### Elastic constant C33, lattice parameter a and elastic constant C13 across crystals of space group R3, calculated values

For 6 crystals of space group R3 I calculated the elastic constant C33, lattice parameter a and elastic constant C13 with rigid-ion Morse in LAMMPS. The results are in the table that follows.

```
crystal     C33 (GPa)  a (Å)  C13 (GPa)
MgZnGe2O6       309.1  4.948      88.80
BaTiFe2O6       259.6  5.346      85.12
MgZnSi2O6       364.0  4.808      82.18
MgZnSn2O6       228.0  5.266      81.43
TiCoNiSnO6      244.1  5.184      80.55
CaZnSn2O6       165.4  5.392      72.18
```

I see a tendency for the elastic constant C13 to follow the elastic constant C33: where the elastic constant C33 is higher, the elastic constant C13 is mostly higher too. An example against the trend: MgZnSi2O6 has a higher elastic constant C33 than MgZnGe2O6, 364.0 GPa compared with 309.1 GPa, and still a lower elastic constant C13, 82.18 GPa compared with 88.80 GPa. The elastic constant C13 ranges from 72.18 GPa for CaZnSn2O6 to 88.80 GPa for MgZnGe2O6. Taking only the 3 crystals that contain tin, I get a mean elastic constant C13 of 78.05 GPa, compared with 85.37 GPa for all other entries. The elastic constant C13 does not move consistently in MgZnSi2O6 82.18 GPa, MgZnGe2O6 88.80 GPa, MgZnSn2O6 81.43 GPa, even though one element is simply exchanged for the element below it in the same group.